**Table of outward shift of the neighbours and maximum shift of a host atom for point defects in crystals that contain arsenic**

None of the values in this table are measured. The outward shift of the neighbours and maximum shift of a host atom of these 6 point defects in crystals that contain arsenic come from PBEsol calculations carried out in the unnamed code.

\begin{tabular}{lrrrr}
\hline
crystal & crystal structure & defect & mean outward shift of neighbours (Å) & max. shift of a host atom (Å) \\
\hline
Ga6SbAsP4 & C222 & As-on-P antisite (site 2 of 2), cell of 48 atoms & 0.068 & 0.07 \\
Ga2In2AsN3 & R3m & N vacancy (next to 1 Ga and 3 In), cell of 31 atoms & -0.078 & 0.11 \\
AlIn2AsP2 & Cm & In-on-Al antisite, cell of 36 atoms & 0.139 & 0.15 \\
GaAlAs2 & P3m1 & Ga vacancy (site 1 of 3), cell of 47 atoms & -0.219 & 0.28 \\
Cd3As2 & P4\_2/nmc & As vacancy (site 2 of 3), cell of 39 atoms & -0.574 & 0.63 \\
Ga6Sb3As2P & Cm & Ga vacancy (site 6 of 6), cell of 23 atoms & -0.291 & 0.69 \\
\hline
\end{tabular}

The largest outward shift of the neighbours in the table belongs to the In-on-Al antisite in AlIn2AsP2, at 0.139 Å, and the smallest to the As vacancy in Cd3As2, at -0.574 Å. Here maximum shift of a host atom and outward shift of the neighbours tend to go in opposite directions: where the maximum shift of a host atom is larger, the outward shift of the neighbours is mostly smaller.

A counterexample is the In-on-Al antisite in AlIn2AsP2, which has a larger maximum shift of a host atom than the As-on-P antisite in Ga6SbAsP4 (0.15 Å against 0.07 Å) and still an outward shift of the neighbours that is larger (0.139 Å against 0.068 Å). The mean outward shift of the neighbours is -0.028 Å for the 3 crystals that contain phosphorus and -0.290 Å for all the others.